# Ionisation energy, band gap and electron affinity for films that contain arsenic

For 7 films that contain arsenic I ran PBE+D3 calculations in GPAW. The table shows the resulting ionisation energy, band gap and electron affinity. The crystal structures come from a prior PBEsol relaxation.

| crystal | crystal structure | film | ionisation energy (eV) | band gap (eV) | electron affinity (eV) |
|---|---|---|---|---|---|
| Hg2AsI(11-20) | R3m | 4.5 Å | 5.473 | 2.1 | 3.4 |
| Mg2AsCl(11-20) | R3m | 10.9 Å | 4.544 | 0.7 | 3.8 |
| AlInSbAs(11-20) | R3m | 8.7 Å | 4.781 | 1.0 | 3.8 |
| Ga3As2P(10-10) | P6_3mc | 10.2 Å | 4.914 | 1.0 | 3.9 |
| Cd2AsCl(11-20) | P3m1 | 6.6 Å | 5.233 | 1.0 | 4.2 |
| BiAsO4(001) | I4_1/a | 5.8 Å | 6.829 | 2.6 | 4.2 |
| Ga2AsP(110) | I-42d | 13.7 Å | 5.101 | 0.8 | 4.3 |

Crystals with a larger band gap mostly have a higher ionisation energy as well, though not in every case. I'd point to AlInSbAs(11-20) and Ga2AsP(110) as one exception. The band gap is 1.0 eV for AlInSbAs(11-20) and 0.8 eV for Ga2AsP(110), while the ionisation energy is 4.781 eV for AlInSbAs(11-20) and 5.101 eV for Ga2AsP(110), so the ionisation energy of AlInSbAs(11-20) is lower despite its larger band gap.